This table collects calculated values of surface energy and mean nearest-neighbour distance for 11 films that contain germanium. The calculations used MACE-MPA-0 as implemented in MACE.

| crystal | crystal structure | film | surface energy (J/m²) | mean nearest-neighbour distance (Å) |
|---|---|---|---|---|
| Ni2SiGe(010) | Pmc2_1 | 17.3 Å | 1.9 | 2.308 |
| TiNbSi2Ge2(100) | C2 | 8.5 Å | 1.7 | 2.600 |
| Ti2CoAuGe2(100) | Pmn2_1 | 5.7 Å | 1.6 | 2.503 |
| Pt3Ge(010) | C2/m | 7.8 Å | 1.6 | 2.485 |
| Co3Ge2(11-20) | P-6m2 | 7.8 Å | 1.4 | 2.354 |
| NiPtSiGe(010) | P2_1/m | 5.3 Å | 1.3 | 2.336 |
| MnGe(001) | P2_13 | 4.7 Å | 1.1 | 2.449 |
| FePtSiGe(100) | P2_1 | 4.7 Å | 1.0 | 2.375 |
| Pt2SiGe(100) | Pmn2_1 | 3.7 Å | 0.9 | 2.441 |
| CoAuGe2(100) | Pmn2_1 | 3.6 Å | 0.7 | 2.349 |
| GePbSe2(110) | P4/mmm | 6.0 Å | 0.0 | 2.680 |

Within this set, knowing the mean nearest-neighbour distance of a crystal says little about its surface energy. The mean nearest-neighbour distance is largest for GePbSe2(110) (2.680 Å). It is smallest for Ni2SiGe(010) (2.308 Å).